Results for crystals of space group Cm: mean nearest-neighbour distance, band gap, formation energy and density of states near the Fermi level

For 8 crystals of space group Cm, we calculated the mean nearest-neighbour distance, band gap, formation energy and density of states near the Fermi level with PBE+D3(BJ), using the unnamed plane-wave code. The results are collected in the table below.

```
crystal     mean nearest-neighbour distance (Å)  band gap (eV)  formation energy (eV/atom)  DOS within 0.2 eV of the Fermi level (states/eV per atom)
ReWSe4                                     2.51            0.0                      -0.339                                                        0.4
TaWS4                                      2.42            0.0                      -1.067                                                        0.4
ZrHfTaSe6                                  2.63            0.0                      -1.137                                                        0.3
NbMoS4                                     2.42            0.0                      -1.092                                                        0.5
Ta2PdSe3S3                                 2.44            0.0                      -0.830                                                        0.1
NbWS4                                      2.42            0.0                      -1.066                                                        0.5
Hf2Te2SeS                                  2.67            0.0                      -1.146                                                        0.2
HfTaSe3S                                   2.55            0.0                      -1.130                                                        0.3
```

The mean nearest-neighbour distance and the density of states near the Fermi level largely run against each other here: a larger mean nearest-neighbour distance usually comes with a lower density of states near the Fermi level. ZrHfTaSe6 and Ta2PdSe3S3 run against this pattern. ZrHfTaSe6 has the larger mean nearest-neighbour distance (2.63 Å vs. 2.44 Å), and still its density of states near the Fermi level, 0.3 states/eV per atom, is higher than the 0.1 states/eV per atom found for Ta2PdSe3S3.